**Crystals that contain silicon, calculated effective electron mass, formation energy, density and volume per atom**

Calculated values (LDA, GPAW 26.7.0) of the effective electron mass, formation energy, density and volume per atom are tabulated for 7 crystals that contain silicon.

<table>
<tr><th>crystal</th><th>structure</th><th>electron mass (mₑ)</th><th>formation energy (eV/atom)</th><th>density (g/cm³)</th><th>volume per atom (Å³)</th></tr>
<tr><td>Mg2SiSnAs4</td><td>I-4</td><td>0.1</td><td>−0.29</td><td>4.16</td><td>24.69</td></tr>
<tr><td>Hf3TiSi2C6</td><td>P31m</td><td>0.3</td><td>−0.17</td><td>7.74</td><td>12.72</td></tr>
<tr><td>HfSiGeSnO8</td><td>P-1</td><td>0.4</td><td>−2.63</td><td>7.13</td><td>10.21</td></tr>
<tr><td>Si2CO6</td><td>C222</td><td>0.6</td><td>−2.35</td><td>2.64</td><td>11.47</td></tr>
<tr><td>SnSiO4</td><td>C2</td><td>0.6</td><td>−2.27</td><td>3.40</td><td>17.16</td></tr>
<tr><td>Hf4TiSi2SnO16</td><td>P-4m2</td><td>0.7</td><td>−3.30</td><td>7.25</td><td>11.38</td></tr>
<tr><td>LuTaSiGeO8</td><td>I-4m2</td><td>1.4</td><td>−2.99</td><td>7.34</td><td>11.02</td></tr>
</table>

The largest volume per atom in the table is found for Mg2SiSnAs4 (24.69 Å³), the smallest for HfSiGeSnO8 (10.21 Å³). A larger volume per atom tends to go with a higher formation energy, though not in every case.

Against the tendency, the formation energy of Hf4TiSi2SnO16 is lower than that of HfSiGeSnO8 (−3.30 eV/atom against −2.63 eV/atom), although Hf4TiSi2SnO16 has the larger volume per atom (11.38 Å³ against 10.21 Å³). Averaged over the 3 crystals that contain hafnium, the volume per atom is 11.44 Å³. Over the remaining crystals it is 16.09 Å³.